This table gives calculated band gaps for 14 crystals of three elements. The calculations used GLLB-SC and were run in GPAW 26.7.0. All structures had been relaxed with PBE+D3(BJ) before these calculations. No calculation was needed for the mean atomic mass. It is fixed by each formula.

```
crystal	mean atomic mass (u)	band gap (eV)
Ga2TeSe (P-6m2)	86.50	0.5
ZrHfSe4 (C2/m)	97.60	0.7
ZrSeS (P2/m)	67.42	0.9
Sb7AsS12 (Pm)	65.60	1.9
Sb2TeSe2 (R3m)	105.81	0.4
MoTeSe (R3m)	100.84	0.9
ZrHf3S8 (C2/m)	73.60	1.7
Mo2SeS3 (P3m1)	61.18	1.1
Ga4Se3S (P-6m2)	68.48	1.5
ZrHf2Se6 (C2/m)	102.45	0.8
GaInSe2 (P6_3mc)	85.62	1.0
PdPtCl4 (Pc)	73.88	1.8
Bi2Te2Se (R-3m)	150.43	0.3
W4SeS7 (Pm)	86.56	1.3
```

Ordering the crystals by rising band gap puts them roughly in order of falling mean atomic mass. Compare PdPtCl4 and Mo2SeS3. The band gap is 1.8 eV for PdPtCl4 and 1.1 eV for Mo2SeS3, so PdPtCl4 has the larger band gap. Still, its mean atomic mass of 73.88 u is higher than the 61.18 u of Mo2SeS3. The band gap is largest for Sb7AsS12 (1.9 eV) and smallest for Bi2Te2Se (0.3 eV). Averaged over the 11 crystals that contain selenium, the band gap is 0.9 eV. For the others it is 1.8 eV.